### Calculated Drude plasma energy and mean nearest-neighbour distance of crystals of the CsCl type

Calculations with vdW-DF-cx, carried out in VASP 6.6.1, give the Drude plasma energy and mean nearest-neighbour distance of the 9 crystals of the CsCl type listed below.

```
crystal  Drude plasma energy (eV)  mean nearest-neighbour distance (Å)
MgAu                         8.79                               2.8289
TiMo                         8.62                               2.7102
TaMo                         8.14                               2.7726
AlRu                         7.80                               2.5829
GaRu                         7.53                               2.5930
AlNi                         7.26                               2.4856
RuSi                         5.63                               2.5282
AlRh                         4.89                               2.5810
AlCo                         4.02                               2.4502
```

Among these crystals, the largest mean nearest-neighbour distance belongs to MgAu (2.8289 Å) and the smallest mean nearest-neighbour distance to AlCo (2.4502 Å). On the whole, a larger mean nearest-neighbour distance goes with a higher Drude plasma energy in this table. An exception to the tendency is found in AlRh and AlNi, where the mean nearest-neighbour distance is larger for AlRh (2.5810 Å versus 2.4856 Å) while the Drude plasma energy of AlRh is lower (4.89 eV versus 7.26 eV). GaRu and AlRh have nearly the same mean nearest-neighbour distance, 2.5930 Å and 2.5810 Å, but clearly different Drude plasma energy, 7.53 eV and 4.89 eV.